This table collects band gap, density of states near the Fermi level, mean nearest-neighbour distance and density for 14 crystals of space group R-3m that contain fluorine, each calculated with PBEsol in VASP 6.6.1. As is usual for PBEsol, the calculated band gaps are likely smaller than measured ones.

| crystal | band gap (eV) | DOS within 0.2 eV of the Fermi level (states/eV per atom) | mean nearest-neighbour distance (Å) | density (g/cm³) |
|---|---|---|---|---|
| Mn2NF | 0.00 | 0.75 | 1.9062 | 5.85 |
| Fe2NF | 0.00 | 0.63 | 1.9017 | 5.85 |
| Cu2PF | 0.00 | 0.32 | 2.3218 | 6.04 |
| La2CF | 0.00 | 0.36 | 2.6320 | 6.79 |
| Ga2SbF | 0.00 | 0.20 | 2.7448 | 6.51 |
| TiOF | 0.00 | 0.72 | 2.0888 | 4.63 |
| Cd2PF | 0.00 | 0.19 | 2.6324 | 6.48 |
| Zn2PF | 0.00 | 0.18 | 2.4325 | 5.13 |
| Cd2NF | 0.00 | 0.16 | 2.3767 | 7.45 |
| TlCuF4 | 0.00 | 0.62 | 2.0926 | 7.36 |
| BaAgF6 | 0.00 | 0.64 | 2.0826 | 5.15 |
| Ag4AsF | 0.00 | 0.18 | 2.4599 | 8.75 |
| ScHgF4 | 0.00 | 0.16 | 2.1761 | 6.38 |
| Ni2PF | 0.00 | 0.37 | 2.2312 | 6.46 |

- The largest mean nearest-neighbour distance in the table belongs to Ga2SbF, at 2.7448 Å, and the smallest to Fe2NF, at 1.9017 Å.
- As a rule, the entries with a higher density of states near the Fermi level are those with a smaller mean nearest-neighbour distance.
- The trend does not hold for La2CF and ScHgF4. Although the density of states near the Fermi level of La2CF is higher (0.36 states/eV per atom versus 0.16 states/eV per atom), its mean nearest-neighbour distance is larger (2.6320 Å versus 2.1761 Å).